Effective electron mass and band gap in a set of crystals of three elements

The table gives calculated effective electron mass and band gap for 6 crystals of three elements. The calculations were done in SIESTA 5.4.2 at the LDA level. The structures we used were relaxed beforehand with a different method, r2SCAN. The mean atomic mass column is simply worked out from each formula.

| crystal | electron mass (mₑ) | band gap (eV) | mean atomic mass (u) |
|---|---|---|---|
| RbBiO2 (R-3m) | 0.33 | 0.725 | 81.61 |
| TiSiC2 (P6_3mc) | 0.35 | 0.956 | 24.99 |
| AlBN2 (Pca2_1) | 0.65 | 4.466 | 16.45 |
| ZrSiC2 (P3m1) | 0.69 | 0.817 | 35.83 |
| Cs3AuGe4 (Pmmn) | 0.72 | 0.941 | 110.78 |
| TiSiO4 (I4_1md) | 1.79 | 1.400 | 23.32 |

Of all the crystals in the table, AlBN2 has the largest band gap (4.466 eV) and RbBiO2 the smallest (0.725 eV). In general, the mean atomic mass goes down as the band gap goes up, although not in every case. This does not hold for Cs3AuGe4 and RbBiO2, though: the band gap of Cs3AuGe4 is larger (0.941 eV compared with 0.725 eV), yet its mean atomic mass is higher than that of RbBiO2 (110.78 u compared with 81.61 u). Although TiSiC2 and Cs3AuGe4 are very close in band gap, at 0.956 eV and 0.941 eV, their mean atomic masses of 24.99 u and 110.78 u are far apart.